Elastic constant C44 and Young's modulus for crystals of space group P-42_1m

We calculated the elastic constant C44 and Young's modulus of 8 crystals of space group P-42_1m with r2SCAN, using the unnamed plane-wave code, and the results are listed below. The mean atomic mass in the table is not a calculated result. It follows directly from the formula.

| crystal | C44 (GPa) | Young's modulus (GPa) | mean atomic mass (u) |
|---|---|---|---|
| La2Si3N4O3 | 80 | 226.50 | 38.8 |
| Lu2Si3N4O3 | 84 | 256.16 | 44.9 |
| HfSnO4 | 104 | 263.88 | 60.2 |
| TiRuO4 | 120 | 267.89 | 35.5 |
| GeSnO4 | 117 | 301.18 | 42.6 |
| HfGeO4 | 123 | 313.07 | 52.5 |
| AlGaTeO6 | 134 | 324.58 | 35.6 |
| SnSiO4 | 138 | 355.70 | 35.1 |

If you compare pairs of crystals, the one with the higher elastic constant C44 mostly also has the higher Young's modulus. An example that breaks the pattern: TiRuO4 (elastic constant C44 120 GPa, Young's modulus 267.89 GPa) and GeSnO4 (elastic constant C44 117 GPa, Young's modulus 301.18 GPa). Although the elastic constant C44 of TiRuO4 is higher, its Young's modulus is lower. SnSiO4 comes out on top in Young's modulus, at 355.70 GPa, while La2Si3N4O3 sits at the bottom with 226.50 GPa.